Calculated density, mean nearest-neighbour distance and formation energy of crystals that contain zinc

I run PBEsol calculations in GPAW 26.7.0 for 16 crystals that contain zinc, and the table shows the resulting density, mean nearest-neighbour distance and formation energy. The mean atomic mass is taken from the formula, not from the calculations.

| crystal | structure | density (g/cm³) | mean atomic mass (u) | mean nearest-neighbour distance (Å) | formation energy (eV/atom) |
|---|---|---|---|---|---|
| ZnAu2 | cubic Laves | 13.6 | 153 | 2.86 | 0.1412 |
| Sc2ZnSi | P4/mmm | 4.3 | 46 | 2.83 | -0.5108 |
| Li5Zn2 | R-3m | 2.5 | 24 | 2.66 | -0.0872 |
| Li2ZnGe | F-43m | 4.5 | 38 | 2.64 | -0.3326 |
| ZnCd3Te2Se2 | Cmm2 | 5.8 | 102 | 2.58 | -0.4663 |
| Zn2Sn2SeS3 | Pm | 5.4 | 68 | 2.52 | -0.4578 |
| Zn4SiSn3As8 | C2 | 5.4 | 78 | 2.43 | -0.1229 |
| LiZnPTe3Se | P1 | 4.7 | 81 | 2.42 | -0.2591 |
| ZnCu2GeSe4 | I-4 | 5.6 | 73 | 2.39 | -0.3445 |
| ZnCu2SnSe3S | P1 | 5.5 | 73 | 2.35 | -0.3990 |
| Zn3HgS4 | P3m1 | 5.3 | 66 | 2.34 | -0.6473 |
| Mg3ZnS3O | Amm2 | 3.2 | 31 | 2.15 | -1.5019 |
| Zn2SnO3 | I-4m2 | 6.0 | 50 | 2.03 | -1.2158 |
| Zn2GeSnO6 | R3 | 6.7 | 42 | 1.95 | -1.6026 |
| Sc2ZnGeO6 | P-6m2 | 4.8 | 32 | 1.93 | -2.4871 |
| VZnF5 | C2/c | 4.0 | 30 | 1.92 | -2.5241 |

The formation energy and the mean nearest-neighbour distance mostly go together. A higher formation energy usually comes with a larger mean nearest-neighbour distance. Compare LiZnPTe3Se with Sc2ZnSi. The formation energy is -0.2591 eV/atom for LiZnPTe3Se and -0.5108 eV/atom for Sc2ZnSi. The mean nearest-neighbour distance is 2.42 Å and 2.83 Å. So LiZnPTe3Se has the higher formation energy and yet the smaller mean nearest-neighbour distance.